**Computed electron affinity, band gap and ionisation energy of films with (100) faces**

We run Quantum ESPRESSO 7.5 with PBE on 13 films with (100) faces and report their calculated electron affinity, band gap and ionisation energy in the table.

```
crystal            crystal structure                     film  electron affinity (eV)  band gap (eV)  ionisation energy (eV)
Cs2PdI2F4(100)                  C2/m                   17.7 Å                    4.62          1.056                   5.675
AgInTe2(100)                 P-42_1m                    3.7 Å                    4.46          0.540                   5.000
Cd2SnF6(100)                  I4/mmm                    7.9 Å                    4.28          1.369                   5.649
HfO2(100)                   P4_2/mnm                    4.9 Å                    3.45          4.218                   7.664
In5AsP4(100)                   I-4m2                    8.5 Å                    4.06          1.065                   5.122
LiAgF2(100)                   Pmn2_1                    9.4 Å                    4.80          1.195                   5.995
Sr2MgB2O6(100)                  C2/m                    8.0 Å                    1.22          3.171                   4.389
Mg2Zn2HF7(100)                     –   13 Å, H at the surface                    3.93          2.265                   6.197
In6BiSb2AsP2(100)                  –   9 Å, Bi at the surface                    3.99          0.236                   4.223
CdPbTe2(100)                  Pmn2_1                    9.1 Å                    4.25          0.829                   5.081
ScAl2Ga3N6(100)                    –  10 Å, Sc at the surface                    2.27          2.175                   4.449
In3SbAs2(100)                   Imm2                    6.7 Å                    4.33          0.464                   4.793
InBiO3(100)                     Pnma                    9.1 Å                    3.93          1.854                   5.782
```

At 4.80 eV, the electron affinity of LiAgF2(100) exceeds that of every other crystal here, and at 1.22 eV, the electron affinity of Sr2MgB2O6(100) falls below all the rest. Crystals with a larger band gap mostly have a smaller electron affinity. One exception involves LiAgF2(100) and In6BiSb2AsP2(100). The band gap of LiAgF2(100) is larger (1.195 eV against 0.236 eV), but its electron affinity is larger (4.80 eV against 3.99 eV). The 3 crystals that contain oxygen have a mean electron affinity of 2.87 eV, the others one of 4.10 eV.